Volume per atom and density of crystals of space group Imm2 that contain molybdenum

For 7 crystals of space group Imm2 that contain molybdenum, we calculated the volume per atom and density with PBEsol in the unnamed code, and the results are collected in the table below. From the formula alone, the mean atomic mass is fixed, so it is not a computed result.

```
crystal   volume per atom (Å³)  mean atomic mass (u)  density (g/cm³)
NiPtMo                   13.47                 116.6             14.4
Pd3Rh5Mo                 13.95                 103.3             12.3
PdRh7Mo                  13.77                 102.5             12.4
TaMoN2                   10.27                  76.2             12.3
WMo3C4                   10.19                  65.0             10.6
NbMoN2                   10.26                  54.2              8.8
VMoN2                     9.14                  43.7              7.9
```

There is a clear tendency for the mean atomic mass to be higher in crystals whose volume per atom is larger. Exceptions do occur. Pd3Rh5Mo has a larger volume per atom than NiPtMo (13.95 Å³ against 13.47 Å³), yet its mean atomic mass is lower (103.3 u against 116.6 u). Of all entries, Pd3Rh5Mo has the largest volume per atom (13.95 Å³) and VMoN2 the smallest (9.14 Å³).